The change in volume per atom and distance to the site's neighbours of 13 point defects in crystals that contain tin were computed with PET-OMat-S+D3(BJ). UPET 0.3.1 was used for all runs, and the table shows the results.

| crystal | crystal structure | defect | change in volume (%) | mean distance to neighbours (Å) |
|---|---|---|---|---|
| SnPbI4 | R-3m | 6.25% Te | -2.079 | 3.10 |
| ZrSn3Se4S4 | P3m1 | Bi-doped, cell of 36 atoms | 2.020 | 2.99 |
| Sn2SeS3 | P3m1 | 16.7% Bi | 1.323 | 2.95 |
| GeSn4Se5S5 | P3m1 | 25% Bi | 0.675 | 2.83 |
| Sn3Se2S4 | P-3m1 | As-doped, cell of 36 atoms | -0.157 | 2.71 |
| SnSeS | P3m1 | As-doped, cell of 36 atoms | -0.792 | 2.71 |
| Cu2ZnSnS4 | I-42m | Bi-doped, cell of 32 atoms | 1.448 | 2.64 |
| Cs2SnBr6 | Fm-3m | 16.7% Se | -2.351 | 2.60 |
| HfSnS4 | P3m1 | 11.1% Sb | -0.402 | 2.57 |
| ZnSnO3 | R32 | In-doped, cell of 40 atoms | 0.466 | 2.19 |
| Si5SnC6 | Cm | B-doped, cell of 24 atoms | 1.803 | 1.98 |
| SnSiO4 | P2_1 | 6.25% F | 2.027 | 1.98 |
| Si3SnC4 | R3m | Ge-doped, cell of 32 atoms | -2.081 | 1.95 |

At the top of the range in distance to the site's neighbours is SnPbI4 with 6.25% Te, with 3.10 Å. At the bottom is Ge-doped Si3SnC4, with 1.95 Å. The change in volume per atom does not follow the distance to the site's neighbours in any clear way here. SnSiO4 with 6.25% F and Ge-doped Si3SnC4 have nearly the same distance to the site's neighbours, 1.98 Å and 1.95 Å. Their changes in volume per atom differ clearly, with 2.027 % against -2.081 %.